The transverse speed of sound, density, elastic constant C12 and Poisson's ratio of crystals that contain cadmium

The calculations cover 9 crystals that contain cadmium. They were run with MACE-MPA-0 in MACE. The table collects the resulting transverse speed of sound, density, elastic constant C12 and Poisson's ratio.

```
crystal     structure  transverse speed of sound (km/s)  density (g/cm³)  C12 (GPa)  Poisson's ratio
Zn2CdCuO4        P3m1                               2.0            5.796         96             0.40
Li6ZnCd          R-3m                               1.9            2.570         10             0.28
Cd3Hg3SeS5       P3m1                               1.5            5.964         38             0.37
In2CdO4        spinel                               2.6            6.663        107             0.34
CdCo6Ge6       P6/mmm                               2.6            8.576        116             0.34
Li6CdCl8        Fm-3m                               2.7            2.539         23             0.26
CdAu2Ru2Ge      P-6m2                               1.6           13.181        148             0.40
Cd4HgS5           R3m                               1.7            5.083         41             0.37
SrCd2Bi2        P-3m1                               1.0            7.319         23             0.39
```

Of all crystals in the table, CdAu2Ru2Ge has the highest elastic constant C12, at 148 GPa. The lowest elastic constant C12 belongs to Li6ZnCd, at 10 GPa. A higher density usually means a higher elastic constant C12 in this table. The link is a tendency, not an exact one. Compare SrCd2Bi2 with Zn2CdCuO4. The density of SrCd2Bi2 is higher, 7.319 g/cm³ against 5.796 g/cm³. But the elastic constant C12 of SrCd2Bi2 is lower, 23 GPa against 96 GPa.